# Point defects in crystals that contain platinum: maximum shift of a host atom, defect formation energy and outward shift of the neighbours

The table lists 10 point defects in crystals that contain platinum with their maximum shift of a host atom, defect formation energy and outward shift of the neighbours, calculated with PET-OMat-S in UPET.

| crystal | crystal structure | defect | max. shift of a host atom (Å) | defect formation energy (eV) | mean outward shift of neighbours (Å) |
|---|---|---|---|---|---|
| FeCo2Ni4Pt | P-4m2 | Co-on-Fe antisite, cell of 32 atoms | 0.02 | 0.20 | 0.0 |
| YPt3 | Cu3Au type | Pt-on-Y antisite, cell of 32 atoms | 0.07 | 0.56 | -0.1 |
| Pt2SiGe | Pmma | Si-on-Ge antisite, cell of 32 atoms | 0.08 | -0.53 | -0.1 |
| Fe12PdPt3 | I4/mmm | Pt vacancy (site 2 of 2), cell of 31 atoms | 0.09 | 2.75 | -0.1 |
| MnFeNiPt | P4mm | Ni vacancy, cell of 31 atoms | 0.11 | 1.58 | 0.0 |
| Ni2PdPtSi4 | Pm | Ni-on-Pd antisite, cell of 32 atoms | 0.11 | 0.00 | -0.1 |
| Zr2PtIr3Si4 | P-4m2 | Ir-on-Zr antisite, cell of 40 atoms | 0.13 | 3.50 | 0.0 |
| HfPtBi | I4mm | Pt-on-Bi antisite, cell of 27 atoms | 0.26 | -0.93 | 0.0 |
| YCdPt | I4mm | Pt-on-Cd antisite, cell of 27 atoms | 0.40 | -1.09 | 0.0 |
| PtTe | R-3m | Pt vacancy, cell of 27 atoms | 0.62 | 1.22 | -0.2 |

Maximum shift of a host atom: maximum for the Pt vacancy in PtTe (0.62 Å), minimum for the Co-on-Fe antisite in FeCo2Ni4Pt (0.02 Å). Sorting by the maximum shift of a host atom gives no clear ordering of the defect formation energy. The 3 crystals that contain iron have a mean maximum shift of a host atom of 0.07 Å, the others one of 0.24 Å.

Neutral defects are assumed throughout. The energies are referred to exchange of atoms with the pure elements.